Below are 11 crystals of 5 elements. Their formation energy, volume per atom and density come from PBE+D3(BJ) calculations carried out in GPAW 26.7.0.

```
crystal         structure  formation energy (eV/atom)  volume per atom (Å³)  density (g/cm³)
TiNbReWS8            Pmm2                       -0.96                17.587             6.04
NbReWSnS8            Pmm2                       -0.61                18.819             6.16
W3MoTe2Se4S2           Pm                       -0.56                20.227             8.78
TaNbPt2Se7S            Pm                       -0.54                20.412             8.47
ZrHfSn2Se4S4         C2/m                       -0.91                23.543             5.59
ZrHfSn3Se5S5         P3m1                       -0.89                23.640             5.53
Al2AsPSe4S4            P2                       -0.43                25.312             3.30
Al2Ga2In4Se5S3         Pm                       -0.60                25.730             4.61
AlGaIn2Se3S          P3m1                       -0.55                25.958             4.76
ZrSn2Te3SeS2         P3m1                       -0.58                26.579             5.93
GaIn3TeSeS2          P3m1                       -0.50                27.861             5.10
```

Among these crystals, Al2AsPSe4S4 has the lowest density, 3.30 g/cm³, while that of W3MoTe2Se4S2 is highest, 8.78 g/cm³. The density and the volume per atom tend to move in opposite directions: a higher density usually means a smaller volume per atom.

The tendency does not hold for ZrSn2Te3SeS2 and Al2AsPSe4S4. Although ZrSn2Te3SeS2 has the higher density, 5.93 g/cm³ compared with 3.30 g/cm³, its volume per atom of 26.579 Å³ is larger than the 25.312 Å³ of Al2AsPSe4S4. The mean atomic mass of ZrSn2Te3SeS2 is 94.9 u, compared with 50.3 u for Al2AsPSe4S4. This explains why ZrSn2Te3SeS2 is denser even though its atoms take up more room, because density equals mean atomic mass divided by volume per atom. With densities of 6.04 g/cm³ and 5.93 g/cm³, TiNbReWS8 and ZrSn2Te3SeS2 are almost equal in this respect. Their volumes per atom, 17.587 Å³ and 26.579 Å³, are not.